## Comparing minimum direct gap and linear thermal expansion coefficient at 300 K across crystals of space group Cm that contain nitrogen

The following table covers 8 crystals of space group Cm that contain nitrogen. It shows their calculated minimum direct gap and linear thermal expansion coefficient at 300 K, obtained with PBEsol in VASP.

\begin{tabular}{lrr}
\hline
crystal & minimum direct gap (eV) & linear thermal expansion at 300 K (×10⁻⁶/K) \\
\hline
B4PN3 & 1.8 & 2.8 \\
Ga3AlN4 & 2.4 & 3.5 \\
Ga3InN4 & 1.0 & 3.9 \\
GaAl3N4 & 3.5 & 3.1 \\
AlIn3N4 & 0.4 & 3.6 \\
ScGaN2 & 0.8 & 5.5 \\
B2PN & 1.0 & 3.4 \\
ScAl3N4 & 3.7 & 3.1 \\
\hline
\end{tabular}

For the linear thermal expansion coefficient at 300 K, the two ends of the range are ScGaN2 and B4PN3. ScGaN2 sits at the top with 5.5 ×10⁻⁶/K, and B4PN3 sits at the bottom with 2.8 ×10⁻⁶/K. Compare the columns for linear thermal expansion coefficient at 300 K and minimum direct gap. Where the linear thermal expansion coefficient at 300 K is larger, the minimum direct gap is mostly smaller.

The tendency does not hold everywhere. Take GaAl3N4 and B4PN3. The linear thermal expansion coefficient at 300 K of GaAl3N4 is 3.1 ×10⁻⁶/K and that of B4PN3 is 2.8 ×10⁻⁶/K, so GaAl3N4 has the larger linear thermal expansion coefficient at 300 K. Even so, the minimum direct gap of GaAl3N4 is larger than that of B4PN3, 3.5 eV compared with 1.8 eV. For the linear thermal expansion coefficient at 300 K, a mean of 4.0 ×10⁻⁶/K holds for the 4 crystals that contain gallium, and a mean of 3.2 ×10⁻⁶/K for the others.